Using GPAW 26.7.0 with PBE, we calculated the surface energy and work function of 11 films with (10-10) faces. Here are the numbers.

```json
[
  {"crystal": "AlAg(10-10)", "crystal structure": "P-3m1", "film": "7.7 Å", "surface energy (J/m²)": 0.598, "work function (eV)": 4.22},
  {"crystal": "Au(10-10)", "crystal structure": "hcp", "film": "15.1 Å", "surface energy (J/m²)": 0.703, "work function (eV)": 5.19},
  {"crystal": "Pt(10-10)", "crystal structure": "hcp", "film": "9.6 Å", "surface energy (J/m²)": 1.103, "work function (eV)": 5.50},
  {"crystal": "MgAlAu2(10-10)", "crystal structure": "P6_3/mmc", "film": "3.8 Å", "surface energy (J/m²)": 1.225, "work function (eV)": 3.98},
  {"crystal": "AgPt(10-10)", "crystal structure": "R-3m", "film": "4.9 Å", "surface energy (J/m²)": 1.332, "work function (eV)": 5.15},
  {"crystal": "InAlN2(10-10)", "crystal structure": "R-3m", "film": "3.6 Å", "surface energy (J/m²)": 1.719, "work function (eV)": 4.40},
  {"crystal": "TaMoN2(10-10)", "crystal structure": "P-3m1", "film": "5.0 Å", "surface energy (J/m²)": 1.850, "work function (eV)": 4.56},
  {"crystal": "NiCu(10-10)", "crystal structure": "R-3m", "film": "5.1 Å", "surface energy (J/m²)": 1.916, "work function (eV)": 4.70},
  {"crystal": "SiC(10-10)", "crystal structure": "NiAs type", "film": "12.4 Å", "surface energy (J/m²)": 2.967, "work function (eV)": 5.92},
  {"crystal": "TaN(10-10)", "crystal structure": "P-62m", "film": "15.1 Å", "surface energy (J/m²)": 3.301, "work function (eV)": 3.85},
  {"crystal": "TiTa2C3(10-10)", "crystal structure": "P-3m1", "film": "5.4 Å", "surface energy (J/m²)": 3.774, "work function (eV)": 4.45}
]
```

Comparing the work function with the surface energy across the table shows no clear pattern. Looking at the surface energy, TiTa2C3(10-10) comes out on top with 3.774 J/m², and AlAg(10-10) comes last with 0.598 J/m². A good pair to compare is InAlN2(10-10) and TiTa2C3(10-10). Their work functions are close, at 4.40 eV and 4.45 eV, while their surface energies are well apart, at 1.719 J/m² and 3.774 J/m².